Computed formation energy and longitudinal speed of sound across a set of crystals of two elements

For each of 14 crystals of two elements, the following table gives the formation energy and longitudinal speed of sound as calculated with PBEsol in the unnamed code.

| crystal | structure | formation energy (eV/atom) | longitudinal speed of sound (km/s) |
|---|---|---|---|
| Lu5Sn3 | P6_3/mcm | −0.710 | 3.755 |
| Al5Co | P2/m | −0.134 | 7.199 |
| Ni4W | I4/m | −0.134 | 5.775 |
| Nb4W5 | P-3m1 | −0.065 | 5.174 |
| Al2Au | antifluorite | −0.457 | 4.706 |
| PtSn2 | fluorite | −0.486 | 3.647 |
| WO3 | ReO3 type | −2.177 | 7.764 |
| GaPt3 | Cu3Au type | −0.455 | 4.505 |
| Nb3Bi | Pm-3n | −0.040 | 5.004 |
| Au4W | I4/m | 0.371 | 3.645 |
| PdSi | Pnma | −0.627 | 5.824 |
| ThSi2 | P6/mmm | −0.685 | 4.833 |
| NiGe2 | fluorite | −0.232 | 4.792 |
| SiSn | rock salt | 0.269 | 4.345 |

At the upper end of the range of formation energy lies Au4W with 0.371 eV/atom, and at the lower end WO3 with −2.177 eV/atom. No clear relation between the longitudinal speed of sound and the formation energy is apparent in this table.